# Maximum gap near the Fermi level and maximum shift of a host atom of gallium interstitials

Below are 8 gallium interstitials with their maximum gap near the Fermi level and maximum shift of a host atom. Each value was calculated in VASP with PBE.

| crystal | crystal structure | defect | max. gap near the Fermi level (eV) | max. shift of a host atom (Å) |
|---|---|---|---|---|
| Sc2GaInO6 | P-3m1 | Ga interstitial, cell of 31 atoms | 2.01 | 1.132 |
| ScGa3O6 | P-3m1 | Ga interstitial, cell of 31 atoms | 1.68 | 1.090 |
| GaAlN2 | P3m1 | Ga interstitial, cell of 49 atoms | 1.17 | 1.880 |
| GaN | wurtzite | Ga interstitial, cell of 37 atoms | 0.94 | 0.859 |
| AlGa4InN6 | P3m1 | Ga interstitial, cell of 37 atoms | 0.75 | 1.218 |
| Ga2AsP | R3m | Ga interstitial, cell of 29 atoms | 0.50 | 0.201 |
| GaAlP2 | P-4m2 | Ga interstitial, cell of 33 atoms | 0.47 | 0.114 |
| Ga4As3P | P-43m | Ga interstitial, cell of 33 atoms | 0.45 | 0.195 |

- As a rule of thumb, a larger maximum gap near the Fermi level comes with a larger maximum shift of a host atom in this table. Some crystals do not follow it.
- The trend does not hold for the Ga interstitial in Sc2GaInO6 and the Ga interstitial in GaAlN2. Maximum gap near the Fermi level: 2.01 eV for the Ga interstitial in Sc2GaInO6, 1.17 eV for the Ga interstitial in GaAlN2. Maximum shift of a host atom: 1.132 Å for the Ga interstitial in Sc2GaInO6, 1.880 Å for the Ga interstitial in GaAlN2. So the Ga interstitial in Sc2GaInO6 has the larger maximum gap near the Fermi level, but its maximum shift of a host atom is smaller.
- Mean maximum shift of a host atom: 0.170 Å for the 3 crystals that contain phosphorus, 1.236 Å for the others.
- The largest maximum shift of a host atom belongs to the Ga interstitial in GaAlN2 (1.880 Å). The smallest maximum shift of a host atom belongs to the Ga interstitial in GaAlP2 (0.114 Å).